**Calculated values of density and mean nearest-neighbour distance for crystals that contain barium**

The density and mean nearest-neighbour distance of 13 crystals that contain barium are listed in the table below. All values were calculated with PET-OMat-S in UPET.

| crystal | density (g/cm³) | mean nearest-neighbour distance (Å) |
|---|---|---|
| BaPb3 (R-3m) | 9.04 | 3.44 |
| BaZrAl4Au4 (P4mm) | 8.98 | 2.69 |
| Ba2ScTaO6 (Fm-3m) | 6.89 | 2.21 |
| Ba3SrPb4 (Cm) | 6.62 | 3.41 |
| Ba2PdO3 (Immm) | 6.55 | 2.28 |
| Ba3BiN (Pm-3m) | 5.99 | 3.03 |
| BaSb2 (C2/m) | 5.62 | 3.20 |
| BaSrTi2O6 (Amm2) | 5.35 | 2.06 |
| BaTiAl2O6 (P4/mmm) | 5.24 | 2.00 |
| Ba2NaLiSb2 (P-62m) | 4.41 | 3.29 |
| BaLiGaP2 (I-4m2) | 4.24 | 2.67 |
| BaSi2 (Pnma) | 3.60 | 2.75 |
| BaMg2P2 (P-3m1) | 3.23 | 2.77 |

The density and the mean nearest-neighbour distance do not appear to be related in any systematic way here. The largest mean nearest-neighbour distance in the table is found for BaPb3 (3.44 Å), and the smallest mean nearest-neighbour distance for BaTiAl2O6 (2.00 Å). The mean nearest-neighbour distance of Ba3SrPb4 is 3.41 Å, that of Ba2PdO3 is 2.28 Å, although their densities are close, at 6.62 g/cm³ and 6.55 g/cm³.